# Calculated density of states near the Fermi level, distance to the site's neighbours and change in volume per atom of point defects in crystals that contain molybdenum

We start with a table of 8 point defects in crystals that contain molybdenum. Its columns show the density of states near the Fermi level, distance to the site's neighbours and change in volume per atom, each calculated with VASP at the PBE level.

| crystal | crystal structure | defect | DOS within 0.4 eV of the Fermi level (states/eV per atom) | mean distance to neighbours (Å) | change in volume (%) |
|---|---|---|---|---|---|
| NbMoN2 | P3m1 | 6.25% Se | 0.355 | 2.42 | 4.306 |
| TiMoN | I-4m2 | 25% C, +0.8% biaxial strain in the (001) plane | 0.696 | 2.11 | 2.314 |
| Mo | bcc | Au-doped, cell of 32 atoms | 0.688 | 2.82 | 0.365 |
| Al7Pt3WMo | P312 | 11.1% Ga | 0.492 | 2.80 | 0.693 |
| MoN | P6_3/mmc | 6.25% O | 0.479 | 2.24 | 0.405 |
| WMoC2 | P-3m1 | 11.1% In | 0.350 | 2.34 | 1.673 |
| MoSiGe | I4mm | 11.1% Cu | 0.324 | 2.66 | -0.395 |
| W3Mo5 | Pmmm | 8.33% Nb | 0.562 | 2.76 | 0.278 |

The highest density of states near the Fermi level in this table is that of TiMoN with 25% C, 0.696 states/eV per atom, while the lowest is that of MoSiGe with 11.1% Cu, 0.324 states/eV per atom. For these crystals, the change in volume per atom and the density of states near the Fermi level do not appear to be related in any clear way.